**Crystals of space group I4mm that contain sulfur compared by density, maximum zone-centre phonon frequency without LO shift and minimum optical phonon frequency**

The table below lists the calculated density, maximum zone-centre phonon frequency without LO shift and minimum optical phonon frequency of 13 crystals of space group I4mm that contain sulfur. All values were obtained with PET-MAD-S 1.6 in UPET.

```
crystal     density (g/cm³)  max. phonon at Γ, no LO shift (cm⁻¹)  min. optical phonon at Γ (cm⁻¹)
ZrMoS5                 2.35                                489.53                            −61.9
TaVS5                  2.94                                464.54                            −89.8
HfMoS5                 2.98                                500.44                            −63.4
HfWS5                  3.64                                535.51                            −70.3
Mg5TeSe2S2             3.76                                356.62                             54.4
Zn5TeSe2S2             5.62                                331.41                            −39.3
CdSn4Te3S2             5.91                                215.02                           −117.4
Sn4PbTe3S2             6.12                                233.77                           −117.1
Cd5TeSe2S2             6.54                                261.60                             29.9
SnPb4SeS4              7.08                                235.09                           −111.6
ZnPb4Se4S              7.45                                232.14                           −123.1
Pb5TeSe2S2             7.73                                212.46                            −57.1
Pb5Te3SeS              7.82                                186.50                            −91.0
```

As a rule, though not without exceptions, the density falls as the maximum zone-centre phonon frequency without LO shift rises. The trend fails for SnPb4SeS4 against CdSn4Te3S2: SnPb4SeS4 leads in maximum zone-centre phonon frequency without LO shift (235.09 cm⁻¹ against 215.02 cm⁻¹), but its density is higher (7.08 g/cm³ against 5.91 g/cm³). One more counterexample is found in HfWS5 and ZrMoS5. Even though HfWS5 has the higher maximum zone-centre phonon frequency without LO shift of the two (535.51 cm⁻¹ versus 489.53 cm⁻¹), the density of HfWS5 is higher, at 3.64 g/cm³ compared with 2.35 g/cm³. Separating out the 5 crystals that contain lead gives an average density of 7.24 g/cm³ for this group and 4.22 g/cm³ for all others. Of all the entries, Pb5Te3SeS shows the highest density and ZrMoS5 the lowest: 7.82 g/cm³ against 2.35 g/cm³.

The phonon frequencies in the table follow the usual convention, in which an imaginary frequency is written as a negative number. Any such value signals that the structure cannot remain stable in this form.